## Substitution energy and change in volume per atom for a set of yttrium-doped crystals

The following table covers 12 yttrium-doped crystals. The substitution energy and change in volume per atom given there were calculated in the unnamed code with PBEsol.

```
crystal	crystal structure	defect	substitution energy (eV)	change in volume (%)
LaBi2	Cmce	Y-doped, cell of 24 atoms	0.443	-0.971
ZrHf3O8	P-42m	Y-doped, cell of 48 atoms	2.276	0.909
MgVO2	C2/m	Y-doped, cell of 32 atoms	0.494	2.519
Th3Na	Cu3Au type	Y-doped, cell of 32 atoms	-1.385	0.226
Ce2ZrS6	P-3m1	Y-doped, cell of 36 atoms	0.489	-0.279
WN	WC type	Y-doped, cell of 36 atoms	-2.696	1.706
GdCo5	P6/mmm	Y-doped, cell of 36 atoms	-0.199	-0.093
ScInCu	P6_3/mmc	Y-doped, cell of 36 atoms	0.034	1.337
ZrHfO4	Pmmn	Y-doped, cell of 48 atoms	2.388	0.894
LaAuPb	P6_3mc	Y-doped, cell of 24 atoms	0.209	-0.999
Hf3N4	I-43d	Y-doped, cell of 28 atoms	1.567	1.679
ScAlIn2O6	R3	Y-doped, cell of 40 atoms	-0.935	3.647
```

The largest change in volume per atom belongs to Y-doped ScAlIn2O6 (3.647 %), and the smallest change in volume per atom to Y-doped LaAuPb (-0.999 %). I see no clear relation between the substitution energy and the change in volume per atom in this table. Averaged over the 4 crystals that contain oxygen, the change in volume per atom is 1.992 %. For the remaining crystals it is 0.326 %. I have treated the defects as neutral, and the energies are stated relative to the pure elements, with which atoms are exchanged.